## Calculated change in volume per atom, maximum gap near the Fermi level and distance to the site's neighbours of silicon-doped crystals that contain phosphorus

We calculated the change in volume per atom, maximum gap near the Fermi level and distance to the site's neighbours of 12 silicon-doped crystals that contain phosphorus with PBEsol, using VASP, and collected the results in this table.

```
crystal	crystal structure	defect	change in volume (%)	max. gap near the Fermi level (eV)	mean distance to neighbours (Å)
AlPO4	C222_1	Si-doped, cell of 24 atoms	-0.8	5.377	1.6404
AlP	wurtzite	Si-doped, cell of 36 atoms	0.7	1.513	2.4241
AlGa3P4	P-43m	Si-doped, cell of 32 atoms	-1.0	1.443	2.2751
LiMgP	half-Heusler	Si-doped, cell of 48 atoms	0.8	1.120	2.6162
Al2GaIn2P5	R3m	Si-doped, cell of 30 atoms	0.6	1.071	2.4166
AlInP2	P3m1	Si-doped, cell of 36 atoms	0.4	1.046	2.4928
Al2AsP	P-4m2	Si-doped, cell of 32 atoms	0.1	0.883	2.4470
Ga2AsP	P3m1	Si-doped, cell of 32 atoms	0.4	0.729	2.3706
AlGa5As4P2	Pmm2	Si-doped, cell of 24 atoms	-0.5	0.686	2.3393
GaInP2	P3m1	Si-doped, cell of 32 atoms	-1.7	0.614	2.3045
Al2BAsP2	I-4m2	Si-doped, cell of 30 atoms	2.5	0.498	2.3627
AlB2AsP2	Imm2	Si-doped, cell of 30 atoms	-1.0	0.214	2.2936
```

Among these, Si-doped Al2BAsP2 has the largest change in volume per atom (2.5 %) and Si-doped GaInP2 has the smallest change in volume per atom (−1.7 %). On the whole, a larger distance to the site's neighbours goes along with a larger change in volume per atom in this table. Si-doped AlInP2 and Si-doped Al2BAsP2 go against the trend. With 2.4928 Å against 2.3627 Å, Si-doped AlInP2 has the larger distance to the site's neighbours, yet its change in volume per atom of 0.4 % is smaller than the 2.5 % of Si-doped Al2BAsP2. Si-doped AlGa5As4P2 and Si-doped Al2BAsP2 nearly match in distance to the site's neighbours (2.3393 Å and 2.3627 Å), while their values of change in volume per atom, −0.5 % and 2.5 %, are clearly apart.